This table gathers calculated values of the change in volume per atom and substitution energy for 19 point defects in crystals that contain bismuth. All of them come from PET-OMat-S calculations run in UPET.

```
crystal       crystal structure                      defect  change in volume (%)  substitution energy (eV)
Na3BiO4                    P2/c  Zr-doped, cell of 32 atoms                -0.966                     -5.96
Bi2SeO2                  I4/mmm  Ta-doped, cell of 25 atoms                 4.945                     -2.08
Sc2BiP                 P6_3/mmc  Sb-doped, cell of 32 atoms                -0.450                     -0.48
LiRuBi2O6                P2_1/c  Sn-doped, cell of 40 atoms                -0.027                     -0.46
InCo3BiS2                  R-3m  Ge-doped, cell of 28 atoms                -2.540                     -0.33
GdBi2IO4                 P4/mmm   Y-doped, cell of 32 atoms                -0.424                     -0.17
InNi3Bi                   P-6m2  Ga-doped, cell of 30 atoms                -1.063                     -0.02
Ga2BiSb                   I-42d  Sn-doped, cell of 32 atoms                -1.028                     -0.02
Ba2TaBiO6                   R-3  Sn-doped, cell of 40 atoms                -2.376                     -0.01
RbBi2               cubic Laves  Cs-doped, cell of 24 atoms                 0.829                      0.01
NaBiTe2                    R-3m  Pb-doped, cell of 28 atoms                -0.061                      0.02
Sr4Sn2BiSbP4               I4mm  Ba-doped, cell of 24 atoms                 1.453                      0.06
PtBi                  NiAs type  Pb-doped, cell of 32 atoms                -0.077                      0.11
CsBi2               cubic Laves  Cd-doped, cell of 24 atoms                -0.100                      0.27
LiBi                     P4/mmm  Ge-doped, cell of 32 atoms                -2.135                      0.40
InBiO3                      R3c  Ge-doped, cell of 40 atoms                -0.117                      0.93
BaBBiS4                     P-1  In-doped, cell of 42 atoms                 2.707                      0.98
NaSn2BiO6                    R3  Sb-doped, cell of 30 atoms                 0.910                      1.17
BaMg2Bi2                  P-3m1   K-doped, cell of 30 atoms                -0.157                      1.36
```

Looking at the substitution energy column, K-doped BaMg2Bi2 stands at the top with 1.36 eV, whereas Zr-doped Na3BiO4, at -5.96 eV, has the lowest substitution energy of the table. In this table, substitution energy and change in volume per atom show no clear relation to each other. If the crystals that contain sodium are taken separately, their 3 values of substitution energy average -1.59 eV, whereas the others average 0.03 eV.

All defects are treated as neutral, with energies given for atoms exchanged with the pure elements.